**The band gap and minimum optical phonon frequency of crystals of three elements**

The table lists the band gap and minimum optical phonon frequency of 7 crystals of three elements. The values were calculated with r2SCAN in the unnamed code. Unlike the other values, the mean atomic mass follows directly from the formula.

```
crystal         band gap (eV)  min. optical phonon at Γ (cm⁻¹)  mean atomic mass (u)
Ta2SiGe (Pmmm)          0.000                              -95                   116
MgZn4S5 (R3m)           2.829                               45                    45
GaIn3P4 (Pmm2)          1.180                               66                    67
ScRh3C (Pm-3m)          0.000                              120                    73
Al3InO6 (R-3)           4.561                              132                    29
ScBO3 (R-3c)            4.805                              188                    21
MgTiO3 (R3c)            3.892                              250                    24
```

The minimum optical phonon frequency and the mean atomic mass tend to move in opposite directions. A higher minimum optical phonon frequency usually goes with a lower mean atomic mass. ScRh3C goes against this tendency when set beside MgZn4S5. Its minimum optical phonon frequency is higher (120 cm⁻¹ against 45 cm⁻¹). Its mean atomic mass is higher (73 u against 45 u).

Averaged over the 3 crystals that contain oxygen, the minimum optical phonon frequency is 190 cm⁻¹. Averaged over the others, it is 34 cm⁻¹. MgTiO3 has the highest minimum optical phonon frequency in the table (250 cm⁻¹). The lowest belongs to Ta2SiGe (-95 cm⁻¹). The table lists imaginary phonon frequencies as negative numbers. A structure with such a frequency is not stable in the form shown.